The table below gives the density of states near the Fermi level and lattice parameter a of 10 crystals of space group F-43m that contain ruthenium, as calculated with r2SCAN in VASP.

| crystal | DOS within 0.2 eV of the Fermi level (states/eV per atom) | a (Å) |
|---|---|---|
| TaRuWMo | 0.695 | 6.30 |
| HfInIrRu | 0.110 | 6.43 |
| TiTaCuRu | 0.672 | 6.21 |
| HfTlIrRu | 0.150 | 6.48 |
| LaTiRuSnO6 | 0.280 | 7.87 |
| AlAgRhRu | 1.104 | 6.14 |
| TaAlAgRu | 0.894 | 6.31 |
| TaNbRuW | 0.486 | 6.37 |
| AlCoAgRu | 0.653 | 6.08 |
| AlNiAgRu | 0.984 | 6.04 |

A tendency is apparent: the density of states near the Fermi level is mostly lower in those crystals where the lattice parameter a is larger. Compare TaAlAgRu and AlCoAgRu: the lattice parameter a is larger for TaAlAgRu (6.31 Å against 6.08 Å), whereas the density of states near the Fermi level of TaAlAgRu is higher (0.894 states/eV per atom against 0.653 states/eV per atom). This does not follow the tendency. The density of states near the Fermi level ranges from 0.110 states/eV per atom for HfInIrRu to 1.104 states/eV per atom for AlAgRhRu.